## Crystals of three elements: effective hole mass and volume per atom

The effective hole mass and volume per atom given here for 10 crystals of three elements are computed values. They come from r2SCAN+D3(BJ)-ATM calculations carried out with the unnamed code.

```
crystal            hole mass (mₑ)  volume per atom (Å³)
Sc4InN5 (I4/m)              0.460                  11.5
MgZnO2 (P-3m1)              1.306                   9.4
NbAlO4 (Pbcn)               1.483                  10.0
LiTaSe3 (R3c)               0.459                  21.7
La2Si2O7 (P2_1/m)           1.827                  14.7
MgSiO3 (C2/m)               2.544                   9.9
LiGaSe2 (I-42d)             0.485                  22.9
GaTeCl (Pnnm)               0.375                  29.1
LaLuSe3 (Pnma)              0.414                  27.1
Mg4Zn3O7 (C2/m)             1.422                   9.4
```

In this table, the volume per atom mostly falls as the effective hole mass rises. A few crystals may depart from this. La2Si2O7 and MgZnO2 run against this trend. La2Si2O7 has the larger effective hole mass (1.827 mₑ against 1.306 mₑ). Yet its volume per atom is larger, at 14.7 Å³ against 9.4 Å³.